Volume per atom and density of crystals of two elements

Below are the volume per atom and density of 14 crystals of two elements. We calculated them with PBEsol+rVV10, using Quantum ESPRESSO. One column is different: the mean atomic mass is taken from the formula, not from the calculations.

| crystal | structure | volume per atom (Å³) | density (g/cm³) | mean atomic mass (u) |
|---|---|---|---|---|
| BN | zinc blende | 5.8 | 3.53 | 12.4 |
| LiF | rock salt | 7.8 | 2.76 | 13.0 |
| FeO | rock salt | 9.4 | 6.37 | 35.9 |
| MnNi3 | Cu3Au type | 10.4 | 9.20 | 57.8 |
| HfC | rock salt | 12.1 | 13.10 | 95.3 |
| CuPd | R-3m | 12.8 | 11.03 | 85.0 |
| MnPt3 | Cu3Au type | 14.1 | 18.84 | 160.0 |
| MoGe2 | I4/mmm | 14.5 | 9.19 | 80.4 |
| TaRu | P4/mmm | 15.2 | 15.38 | 141.0 |
| WMo | Cmmm | 15.3 | 15.18 | 139.9 |
| TiAs | NiAs type | 16.8 | 6.08 | 61.4 |
| PbO | P4/nmm | 18.0 | 10.31 | 111.6 |
| TlBr | CsCl type | 27.7 | 8.51 | 142.1 |
| SnTe | rock salt | 29.7 | 6.89 | 123.2 |

On the whole, a crystal with a larger volume per atom also has a higher mean atomic mass. This is a tendency, not a law. Compare PbO and MnPt3. PbO has the larger volume per atom, 18.0 Å³ against 14.1 Å³. But its mean atomic mass, 111.6 u, is lower than the 160.0 u of MnPt3. SnTe has the largest volume per atom in the table, at 29.7 Å³. BN has the smallest volume per atom, at 5.8 Å³.